We calculated change in volume per atom and distance to the site's neighbours for 6 point defects in crystals that contain calcium. The runs used PBE+D3(BJ) in CP2K. Results are in the table.

<table>
<tr><th>crystal</th><th>crystal structure</th><th>defect</th><th>change in volume (%)</th><th>mean distance to neighbours (Å)</th></tr>
<tr><td>CaLi2GeSO3</td><td>Cm</td><td>Sb-doped, cell of 32 atoms</td><td>3.4</td><td>2.01</td></tr>
<tr><td>Ca2AsCl</td><td>P3m1</td><td>Se-doped, cell of 36 atoms</td><td>-0.2</td><td>2.86</td></tr>
<tr><td>Na2CaOF2</td><td>P4/mmm</td><td>La-doped, +1% biaxial strain in the (001) plane, cell of 24 atoms</td><td>2.0</td><td>2.37</td></tr>
<tr><td>CaAlF5</td><td>C2/c</td><td>Pb-doped, cell of 28 atoms</td><td>5.7</td><td>2.25</td></tr>
<tr><td>Ca2P</td><td>R-3m</td><td>8.33% O, −1% biaxial strain in the (0001) plane</td><td>-1.8</td><td>2.56</td></tr>
<tr><td>Ca4Bi2O</td><td>I4/mmm</td><td>10% Te</td><td>-0.4</td><td>3.35</td></tr>
</table>

The change in volume per atom of Pb-doped CaAlF5 is the largest in the set (5.7 %). The change in volume per atom of Ca2P with 8.33% O is the smallest (-1.8 %). In most cases, a larger distance to the site's neighbours goes with a smaller change in volume per atom. Se-doped Ca2AsCl and Ca2P with 8.33% O go against this. Se-doped Ca2AsCl has the larger distance to the site's neighbours (2.86 Å against 2.56 Å), yet its change in volume per atom is larger: -0.2 % against -1.8 %.